The table lists the density of states near the Fermi level and work function of 13 films that contain platinum, calculated with PBEsol in CP2K 2026.2. Structures used here come from an earlier relaxation with r2SCAN.

| crystal | crystal structure | film | DOS within 0.2 eV of the Fermi level (states/eV per atom) | work function (eV) |
|---|---|---|---|---|
| NiPtSi2(110) | P4mm | 6.9 Å | 0.255 | 5.104 |
| CoPtSi2(010) | Pmc2_1 | 17.7 Å | 0.296 | 4.809 |
| BaPt4Si4(100) | I4/m | 16.9 Å | 0.320 | 4.396 |
| NiPt3Si4(010) | P2_1/m | 7.1 Å | 0.355 | 4.872 |
| YPt2Ge2(110) | P4/nmm | 8.4 Å | 0.388 | 4.326 |
| Pt2SiGe(100) | Pmn2_1 | 7.3 Å | 0.426 | 4.820 |
| Al3NiPtRh(110) | P4mm | 6.2 Å | 0.481 | 5.036 |
| SrPt2Si(11-20) | P6_222 | 7.2 Å | 0.503 | 3.837 |
| Al5Ni2PtRu2(110) | P4/mmm | 8.5 Å | 0.506 | 4.878 |
| CoPtSiGe(100) | Pmn2_1 | 3.5 Å | 0.653 | 4.702 |
| Ag2Pt3(001) | C2/m | 9.0 Å | 0.889 | 4.561 |
| InPt3(111) | Cu3Au type | 9.2 Å | 0.954 | 5.035 |
| MgPd2Pt5(100) | I4/mmm | 7.8 Å | 1.197 | 5.257 |

Of all entries, MgPd2Pt5(100) has the largest work function (5.257 eV) and SrPt2Si(11-20) the smallest (3.837 eV). Sorting the crystals by work function reveals no clear pattern in the density of states near the Fermi level. Of the crystals, 4 contain nickel. Their mean work function is 4.973 eV, compared with 4.638 eV for the remainder.